**Screening results: outward shift of the neighbours, defect formation energy and maximum shift of a host atom for yttrium vacancies**

Here are 7 yttrium vacancies with their outward shift of the neighbours, defect formation energy and maximum shift of a host atom. Every value was computed with MACE-MPA-0, and the runs were done in MACE.

```
crystal  crystal structure                              defect  mean outward shift of neighbours (Å)  defect formation energy (eV)  max. shift of a host atom (Å)
YSc2N3                P2/m         Y vacancy, cell of 23 atoms                                  0.11                         7.959                           0.17
Y2Al3N5               R-3m         Y vacancy, cell of 39 atoms                                  0.07                         4.767                           0.15
YMg2              P6_3/mmc         Y vacancy, cell of 35 atoms                                  0.03                         1.821                           0.07
Y2Se3                    –  Y vacancy, sheet, cell of 34 atoms                                 -0.01                         4.880                           0.20
YMgBiSb             P4/nmm         Y vacancy, cell of 31 atoms                                 -0.01                         1.585                           0.17
YIr2           cubic Laves         Y vacancy, cell of 23 atoms                                 -0.05                         3.673                           0.37
YPt2           cubic Laves         Y vacancy, cell of 23 atoms                                 -0.09                         1.766                           0.62
```

The Y vacancy in YSc2N3 stands out with the largest outward shift of the neighbours in the table (0.11 Å), and the Y vacancy in YPt2 has the smallest outward shift of the neighbours (-0.09 Å). Sorting the table by outward shift of the neighbours shows that the maximum shift of a host atom mostly goes the other way, so a larger outward shift of the neighbours tends to go with a smaller maximum shift of a host atom. An exception to this trend shows up with the Y vacancy in YSc2N3 and the Y vacancy in YMg2. Although the Y vacancy in YSc2N3 has the larger outward shift of the neighbours of the two (0.11 Å against 0.03 Å), its maximum shift of a host atom is larger, at 0.17 Å against 0.07 Å.

Defect energies are for neutral defects, with atoms exchanged with the pure elements.